## Films that contain platinum: calculated density of states near the Fermi level and surface energy

Listed below are 12 films that contain platinum, each with its density of states near the Fermi level and surface energy as calculated with PBEsol in Quantum ESPRESSO.

| crystal | crystal structure | film | DOS within 0.2 eV of the Fermi level (states/eV per atom) | surface energy (J/m²) |
|---|---|---|---|---|
| In2Pt(110) | antifluorite | 4.5 Å | 0.5 | 1.0 |
| Li2Pt(11-20) | P6/mmm | 12.5 Å | 0.3 | 1.0 |
| PtRu(100) | Pmn2_1 | 5.4 Å | 1.5 | 2.9 |
| PtRuRe2Si2(100) | Pmn2_1 | 5.9 Å | 0.6 | 2.7 |
| InPtSn(010) | Pmmn | 4.5 Å | 0.5 | 0.9 |
| PtBi2(100) | I4/mmm | 5.1 Å | 0.5 | 0.8 |
| TaAl2Pt(010) | Pmc2_1 | 5.7 Å | 1.1 | 2.4 |
| MgScPtSi(10-10) | P6_3mc | 3.7 Å | 1.1 | 1.6 |
| FePt(11-20) | R-3m | 5.4 Å | 0.9 | 2.3 |
| Pd5PtGe3(010) | Amm2 | 17.3 Å | 0.3 | 1.6 |
| Al3Ni2Pt(100) | Cmmm | 6.2 Å | 0.5 | 1.6 |
| FeNiPt(11-20) | P3m1 | 6.6 Å | 1.0 | 2.4 |

At the top of the range in surface energy stands PtRu(100) with 2.9 J/m², while PtBi2(100), with 0.8 J/m², sits at the bottom. Broadly, the density of states near the Fermi level and the surface energy move in the same direction: the higher the one, the higher the other, with some exceptions. Against this tendency, MgScPtSi(10-10) has a higher density of states near the Fermi level than PtRuRe2Si2(100) (1.1 states/eV per atom against 0.6 states/eV per atom) but a lower surface energy (1.6 J/m² against 2.7 J/m²).